### Density and mean nearest-neighbour distance of crystals that contain oxygen

This section treats 21 crystals that contain oxygen. The table gives their density and mean nearest-neighbour distance, each computed with WC in SIESTA.

```
crystal     structure  density (g/cm³)  mean nearest-neighbour distance (Å)
Si3GeO8          Immm            4.725                               1.7874
SnPb2O6          C2/m            9.103                               2.1501
Na2SiO3        Cmc2_1            2.611                               1.8555
SnPb3O          Pm-3m            9.872                               2.7230
HfO2           Pca2_1           10.611                               2.0585
Sr3PbO          Pm-3m            6.008                               2.7729
VWO5             I4mm            4.555                               1.8101
HfTiO4         P4/nbm            7.812                               1.9194
MgCd3Cu2O6       P3m1            6.043                               2.0543
TiSnPb2O6        Amm2            8.466                               2.0646
Sr2TaBiO6        Amm2            6.552                               2.0894
ZrGeO4          P-4m2            5.919                               1.9661
La2PtO4        I4/mmm            8.683                               2.2229
Sr2TiSnO6      P4/mmm            5.691                               2.1289
Y2HfTiO7         C2/m            5.096                               1.9501
GeO2           P6_322            3.348                               1.7553
Y2ScAlO6           R3            4.772                               2.0191
MgTiO3           C2/m            3.789                               1.9010
MgZnO2         P4/mmm            5.254                               2.1233
HfTiO4          I-4m2            6.364                               1.9798
NaNb2AgO6          R3            5.672                               2.0147
```

The density spans a range from 2.611 g/cm³ for Na2SiO3 to 10.611 g/cm³ for HfO2. On the whole, the density grows with the mean nearest-neighbour distance, although the trend admits exceptions. Compare Sr3PbO with HfO2. The mean nearest-neighbour distance of Sr3PbO is larger (2.7729 Å against 2.0585 Å), while its density is lower (6.008 g/cm³ against 10.611 g/cm³).